Table of distance to the site's neighbours and maximum gap near the Fermi level for sulfur-doped crystals that contain selenium

Below are the distance to the site's neighbours and maximum gap near the Fermi level of 10 sulfur-doped crystals that contain selenium. They were calculated with r2SCAN+D3(BJ). The program was the unnamed code.

\begin{tabular}{lrrrr}
\hline
crystal & crystal structure & defect & mean distance to neighbours (Å) & max. gap near the Fermi level (eV) \\
\hline
Sb2Te2Se & R-3m & S-doped, cell of 65 atoms & 2.96 & 0.24 \\
GaIn3TeSe3 & P3m1 & S-doped, cell of 32 atoms & 2.52 & 0.65 \\
Bi3SbTe5Se & R3m & S-doped, cell of 40 atoms & 2.77 & 0.62 \\
Al3CuP2Se2 & P-4m2 & S-doped, cell of 32 atoms & 2.42 & 0.94 \\
HfSe2 & CdI2 type & S-doped, cell of 27 atoms & 2.54 & 0.84 \\
Bi2Se3 & R-3m & S-doped, cell of 35 atoms & 3.02 & 0.63 \\
WMoSe4 & P-6m2 & S-doped, cell of 24 atoms & 2.41 & 1.02 \\
SrCuSeF & P4/nmm & S-doped, cell of 32 atoms & 2.38 & 1.89 \\
InSe & P6\_3/mmc & S-doped, cell of 32 atoms & 2.54 & 0.89 \\
AlCuSe2 & I-42d & S-doped, cell of 32 atoms & 2.28 & 1.64 \\
\hline
\end{tabular}

No crystal in the table has a distance to the site's neighbours above that of S-doped Bi2Se3, which is 3.02 Å. None has a distance to the site's neighbours below that of S-doped AlCuSe2, which is 2.28 Å. The table shows a tendency. The maximum gap near the Fermi level mostly falls as the distance to the site's neighbours grows. S-doped InSe and S-doped GaIn3TeSe3 go against this tendency. The distance to the site's neighbours of S-doped InSe is larger, at 2.54 Å against 2.52 Å. Yet its maximum gap near the Fermi level is larger, at 0.89 eV against 0.65 eV. Of the crystals in the table, 3 contain copper. For these, the distance to the site's neighbours averages 2.36 Å. For the rest, it averages 2.68 Å.